Entries: 8 crystals of space group I4/mmm that contain germanium. Columns: lattice parameter a, density of states near the Fermi level, density and formation energy, as calculated with PBE in VASP.

| crystal | a (Å) | DOS within 0.2 eV of the Fermi level (states/eV per atom) | density (g/cm³) | formation energy (eV/atom) |
|---|---|---|---|---|
| WGe2 | 3.344 | 0.3 | 11.8 | 0.08 |
| CaGe2 | 3.585 | 0.4 | 4.6 | -0.30 |
| BaNi2Ge2 | 4.253 | 0.6 | 6.4 | -0.46 |
| GdMn2Ge2 | 3.957 | 0.6 | 8.0 | -0.48 |
| SrNi2Ge2 | 4.202 | 0.6 | 6.4 | -0.51 |
| CaNi2Ge2 | 4.103 | 0.6 | 6.0 | -0.55 |
| GdHf2Ge2 | 4.232 | 0.9 | 10.0 | -0.58 |
| YNi2Ge2 | 4.071 | 0.7 | 7.2 | -0.70 |

Crystals with a higher density of states near the Fermi level mostly have a lower formation energy. The comparison between GdHf2Ge2 and YNi2Ge2 breaks the pattern. The density of states near the Fermi level is 0.9 states/eV per atom for GdHf2Ge2 and 0.7 states/eV per atom for YNi2Ge2, but the formation energy of GdHf2Ge2, -0.58 eV/atom, is higher than the -0.70 eV/atom found for YNi2Ge2. GdHf2Ge2 has the highest density of states near the Fermi level (0.9 states/eV per atom), WGe2 the lowest (0.3 states/eV per atom).

Measured volumes are usually slightly smaller than those from PBE, so measured densities are slightly higher.